# Calculated maximum atomic spin moments of crystals that contain iron

This table contains calculated maximum atomic spin moments for 6 crystals that contain iron. Method: revPBE. Code: VASP. All calculations use structures previously relaxed with PBEsol. The mean atomic mass is not a calculated result. It follows from the chemical formula.

```
crystal,max. spin moment of an atom (μB),mean atomic mass (u)
MnFe3CoNi3 (Pmm2),3.05,57.2
ScFeBi2O6 (R3),3.96,61.5
YFe2 (P6_3/mmc),1.80,66.9
MnFe3Ni5Pt3 (Pmmm),3.39,91.8
Fe3Ni5PdPt3 (Pmmm),3.08,96.1
Fe3Ni5Pt3Ir (Pmmm),3.04,103.2
```

No clear relation between maximum atomic spin moment and mean atomic mass appears in this table. MnFe3CoNi3 and Fe3Ni5Pt3Ir have almost the same maximum atomic spin moment (3.05 μB and 3.04 μB) but clearly different mean atomic mass (57.2 u and 103.2 u). Extremes of maximum atomic spin moment: maximum 3.96 μB (ScFeBi2O6), minimum 1.80 μB (YFe2).